The table lists change in volume per atom, density of states near the Fermi level and distance to the site's neighbours for 15 point defects in crystals that contain silicon, calculated with PBEsol in the unnamed code.

```
crystal      crystal structure                                         defect  change in volume (%)  DOS within 0.4 eV of the Fermi level (states/eV per atom)  mean distance to neighbours (Å)
Ta6AlSiC4                P-6m2                      N-doped, cell of 48 atoms                 -0.12                                                       0.33                            2.214
Si9GeSnC                    Cm                                       11.1% Co                -14.19                                                       0.33                            2.288
CoSi2                 fluorite                     Ir-doped, cell of 24 atoms                  2.61                                                       0.36                            2.426
NiSi                      Pnma                     Al-doped, cell of 32 atoms                  0.43                                                       0.26                            2.471
PtIrSi2                 P2_1/m                     As-doped, cell of 32 atoms                  0.75                                                       0.17                            2.531
CoNiPt2Si4                  Pm                     Cu-doped, cell of 32 atoms                  0.62                                                       0.26                            2.544
LaPt2Si2                  Cmme                     Ga-doped, cell of 30 atoms                  0.67                                                       0.50                            2.573
PtSi                      Pnma  25% Pd, −2% biaxial strain in the (001) plane                 -0.05                                                       0.26                            2.644
TiNiSi2                   Pmmm                     Zn-doped, cell of 32 atoms                  1.70                                                       0.47                            2.678
W3MoSi8                   P2/m                                       12.5% In                  5.50                                                       0.24                            2.721
CaMgSi2Ge2                 R3m                     Bi-doped, cell of 24 atoms                  3.57                                                       0.30                            2.727
W3MoSi4Ge4                I4mm                                          5% In                  1.00                                                       0.20                            2.741
WSiGe                     Amm2                     In-doped, cell of 24 atoms                  1.86                                                       0.24                            2.758
Ta5Si3                  I4/mcm                     Ge-doped, cell of 32 atoms                  0.33                                                       0.35                            2.776
Zr3Ti3SiGe2              P-62m                     As-doped, cell of 54 atoms                 -0.16                                                       0.71                            2.777
```

The largest distance to the site's neighbours in the table belongs to As-doped Zr3Ti3SiGe2, at 2.777 Å. At the other end is N-doped Ta6AlSiC4, with 2.214 Å. In this table, the change in volume per atom and the distance to the site's neighbours are not related in any clear way. Of the crystals in the table, 3 contain tungsten. Their mean distance to the site's neighbours is 2.740 Å, and that of the others is 2.554 Å.